### Crystals of three elements compared by maximum zone-centre phonon frequency without LO shift, minimum optical phonon frequency and mean nearest-neighbour distance

For 16 crystals of three elements the table gives maximum zone-centre phonon frequency without LO shift, minimum optical phonon frequency and mean nearest-neighbour distance. The numbers were calculated with MACE-MPA-0, run in MACE.

| crystal | max. phonon at Γ, no LO shift (cm⁻¹) | min. optical phonon at Γ (cm⁻¹) | mean nearest-neighbour distance (Å) |
|---|---|---|---|
| NbSiC2 (R3m) | 607.4 | 142 | 1.983 |
| NiCuIr2 (I4/mmm) | 226.0 | 106 | 2.622 |
| Ti3Nb2N5 (R-3m) | 556.0 | 100 | 2.129 |
| KAl9Co2 (P6/mmm) | 399.3 | 97 | 2.526 |
| LiAg2Ge (Heusler) | 312.4 | 89 | 2.778 |
| MgTeO4 (Cmcm) | 816.0 | 89 | 1.875 |
| CaLiCu4 (Cmmm) | 363.5 | 87 | 2.586 |
| Co2AgIr (Pmm2) | 209.1 | 84 | 2.553 |
| Ta2AuPd (Pmmm) | 168.1 | 81 | 2.799 |
| AlNi2Sb (P4mm) | 281.5 | 70 | 2.456 |
| LuYO3 (P-3m1) | 571.6 | 64 | 2.253 |
| Cu2PdSn (P2_1/m) | 189.5 | 63 | 2.639 |
| Zn3Ga2O6 (R3m) | 614.4 | 56 | 1.982 |
| SnSiO3 (cubic perovskite) | 542.0 | -83 | 2.021 |
| Sc4Al3N7 (Immm) | 705.0 | -94 | 2.128 |
| LiTlCl3 (Fm-3m) | 229.5 | -174 | 2.900 |

On the whole, the crystals with a higher maximum zone-centre phonon frequency without LO shift are the ones with a smaller mean nearest-neighbour distance. The trend fails for LiAg2Ge and Co2AgIr. LiAg2Ge leads in maximum zone-centre phonon frequency without LO shift, 312.4 cm⁻¹ to 209.1 cm⁻¹, and yet its mean nearest-neighbour distance of 2.778 Å is larger than the 2.553 Å of Co2AgIr. Compare LiTlCl3 with Cu2PdSn as well. The maximum zone-centre phonon frequency without LO shift is higher for LiTlCl3, 229.5 cm⁻¹ against 189.5 cm⁻¹, yet the mean nearest-neighbour distance of LiTlCl3 is larger: 2.900 Å against 2.639 Å for Cu2PdSn. When a phonon frequency in the table is negative, read it as imaginary. The structure with that frequency is not stable in this form.